### Shear modulus and volume per atom of crystals that contain titanium

The table below lists the shear modulus and volume per atom of 10 crystals that contain titanium, as calculated with PET-MAD-S 1.6+D3(BJ) in UPET.

```
crystal,structure,shear modulus (GPa),volume per atom (Å³)
TiSiC2,P6_3mc,93,11.6
ZrTiPt2Si2,Pmn2_1,89,15.4
Ti3Pt3SiGe2,C222,69,17.0
LiTiAlPd,F-43m,65,14.1
Li2TiMoO6,R3,59,9.9
Zr2TiSnN4Cl4,Fmm2,27,19.2
ZrTiS6,Pm,26,19.6
TiSn2Se2S4,P-3m1,23,22.8
HfTiS4,I-4,8,26.2
HfTiCl8,P2,8,26.0
```

The volume per atom and the shear modulus tend to move in opposite directions: where the volume per atom is larger, the shear modulus is usually lower. Compare ZrTiPt2Si2 with Li2TiMoO6. The volume per atom is larger for ZrTiPt2Si2 (15.4 Å³, against 9.9 Å³), while the shear modulus of ZrTiPt2Si2 is higher (89 GPa, against 59 GPa). For the 3 crystals that contain silicon, the shear modulus averages 84 GPa, against 31 GPa for the other crystals.